**Density and mean nearest-neighbour distance of crystals of space group I4/mcm**

This table holds calculated density and mean nearest-neighbour distance of 20 crystals of space group I4/mcm. Method: PBE, program: VASP 6.6.1. Mean atomic masses come from the formulas, not from the calculations.

```json
[
  {"crystal": "KO3", "density (g/cm³)": 2.070, "mean atomic mass (u)": 22, "mean nearest-neighbour distance (Å)": 1.75},
  {"crystal": "RbO3", "density (g/cm³)": 2.772, "mean atomic mass (u)": 33, "mean nearest-neighbour distance (Å)": 1.79},
  {"crystal": "BaPdF4", "density (g/cm³)": 4.886, "mean atomic mass (u)": 53, "mean nearest-neighbour distance (Å)": 2.12},
  {"crystal": "MgZrO3", "density (g/cm³)": 4.276, "mean atomic mass (u)": 33, "mean nearest-neighbour distance (Å)": 2.12},
  {"crystal": "Ni2B", "density (g/cm³)": 8.069, "mean atomic mass (u)": 43, "mean nearest-neighbour distance (Å)": 2.13},
  {"crystal": "LuScO3", "density (g/cm³)": 6.696, "mean atomic mass (u)": 54, "mean nearest-neighbour distance (Å)": 2.15},
  {"crystal": "SrBiNO2", "density (g/cm³)": 7.275, "mean atomic mass (u)": 69, "mean nearest-neighbour distance (Å)": 2.28},
  {"crystal": "MgHg2N2", "density (g/cm³)": 8.583, "mean atomic mass (u)": 91, "mean nearest-neighbour distance (Å)": 2.33},
  {"crystal": "Mo5Si3", "density (g/cm³)": 8.017, "mean atomic mass (u)": 71, "mean nearest-neighbour distance (Å)": 2.50},
  {"crystal": "Ca5Ge3H", "density (g/cm³)": 3.185, "mean atomic mass (u)": 47, "mean nearest-neighbour distance (Å)": 2.58},
  {"crystal": "Ta5Ge3", "density (g/cm³)": 13.857, "mean atomic mass (u)": 140, "mean nearest-neighbour distance (Å)": 2.65},
  {"crystal": "InS", "density (g/cm³)": 4.620, "mean atomic mass (u)": 73, "mean nearest-neighbour distance (Å)": 2.72},
  {"crystal": "KSn2Cl5", "density (g/cm³)": 3.195, "mean atomic mass (u)": 57, "mean nearest-neighbour distance (Å)": 2.77},
  {"crystal": "InSe", "density (g/cm³)": 5.539, "mean atomic mass (u)": 97, "mean nearest-neighbour distance (Å)": 2.85},
  {"crystal": "Zr2Al", "density (g/cm³)": 5.503, "mean atomic mass (u)": 70, "mean nearest-neighbour distance (Å)": 2.85},
  {"crystal": "GaAuTe2", "density (g/cm³)": 8.567, "mean atomic mass (u)": 130, "mean nearest-neighbour distance (Å)": 2.86},
  {"crystal": "Ba4NaSb3O", "density (g/cm³)": 4.890, "mean atomic mass (u)": 106, "mean nearest-neighbour distance (Å)": 2.88},
  {"crystal": "ZnIn2", "density (g/cm³)": 7.015, "mean atomic mass (u)": 98, "mean nearest-neighbour distance (Å)": 2.94},
  {"crystal": "InTe", "density (g/cm³)": 5.981, "mean atomic mass (u)": 121, "mean nearest-neighbour distance (Å)": 3.05},
  {"crystal": "CdPbTe2", "density (g/cm³)": 7.735, "mean atomic mass (u)": 144, "mean nearest-neighbour distance (Å)": 3.05}
]
```

InS 2.72 Å, InSe 2.85 Å, InTe 3.05 Å: only one element changes, down the group, and the mean nearest-neighbour distance grows with each step. The mean nearest-neighbour distance and the mean atomic mass tend to rise together: a larger mean nearest-neighbour distance mostly comes with a higher mean atomic mass. The trend fails for KSn2Cl5 against MgHg2N2. Mean nearest-neighbour distance: 2.77 Å and 2.33 Å. Mean atomic mass: 57 u and 91 u. So KSn2Cl5 has the larger mean nearest-neighbour distance, yet its mean atomic mass is lower. The tendency also fails for ZnIn2 and Ta5Ge3. With 2.94 Å against 2.65 Å, ZnIn2 has the larger mean nearest-neighbour distance, while its mean atomic mass is lower: 98 u against 140 u. The mean nearest-neighbour distance barely separates Zr2Al from GaAuTe2 (2.85 Å, 2.86 Å). The mean atomic mass does: 70 u for Zr2Al, 130 u for GaAuTe2.